This table collects calculated band gaps for 14 crystals of space group Cm. The calculations were carried out in VASP with HSE06. The crystal structures had already been relaxed with PBEsol before these calculations were done. Unlike the other columns, the mean atomic mass comes straight from the formula rather than from the calculations. This type of calculation does not establish that every crystal listed can be made. Some of them exist only on paper.

```
crystal	mean atomic mass (u)	band gap (eV)
CsSrCl3	65.4	6.46
Zr3HfO8	48.3	6.16
HfZnAl4N6	36.3	4.64
Al2GaInN4	36.8	2.96
Al6As5P	47.3	2.12
Al5InAs6	58.3	2.10
Al3Ga3SbAs3P2	58.2	1.79
AlGa3In2As3P3	65.3	1.60
Al2PN	24.7	1.17
Ga3In3As4P2	76.3	0.78
Ga3In3As5P	79.9	0.59
Ge4PbTe3Se2	103.8	0.55
Ag2HgSnSe3S	100.5	0.45
Ge2Sb2Te4Se	108.7	0.15
```

The data suggest that the mean atomic mass tends to decrease as the band gap increases, even if not every crystal follows this. CsSrCl3 and Al2PN are a case where the tendency fails, since CsSrCl3 has the larger band gap (6.46 eV compared with 1.17 eV) but a mean atomic mass that is higher (65.4 u compared with 24.7 u).